**Calculated density and mean nearest-neighbour distance for crystals of space group R-3c**

Using UPET with PET-MAD-S 1.6, we computed the density and mean nearest-neighbour distance of 11 crystals of space group R-3c. The table summarizes the results. Mean atomic mass is set by the formula alone and is not a calculated quantity.

\begin{tabular}{lrrr}
\hline
crystal & density (g/cm³) & mean atomic mass (u) & mean nearest-neighbour distance (Å) \\
\hline
Au2I3 & 8.2 & 154.93 & 2.91 \\
Ag2I3 & 6.1 & 119.29 & 2.97 \\
Zr3O & 6.7 & 72.42 & 2.27 \\
AlGaSe3 & 5.0 & 66.72 & 2.39 \\
TiHgO3 & 8.6 & 59.29 & 2.03 \\
In2O3 & 7.2 & 55.53 & 2.13 \\
Ga2O3 & 6.4 & 37.49 & 1.93 \\
CdCO3 & 5.0 & 34.48 & 1.49 \\
AlGaO3 & 5.2 & 28.94 & 1.84 \\
Ti2O3 & 4.6 & 28.75 & 2.01 \\
Al2O3 & 4.0 & 20.39 & 1.86 \\
\hline
\end{tabular}

In this set, the mean nearest-neighbour distance is largest for Ag2I3 (2.97 Å) and smallest for CdCO3 (1.49 Å). On the whole, entries whose mean nearest-neighbour distance is larger also show a higher mean atomic mass. Ti2O3 runs against this trend: its mean nearest-neighbour distance is larger than that of CdCO3 (2.01 Å against 1.49 Å), yet its mean atomic mass, at 28.75 u, is lower than the 34.48 u of CdCO3.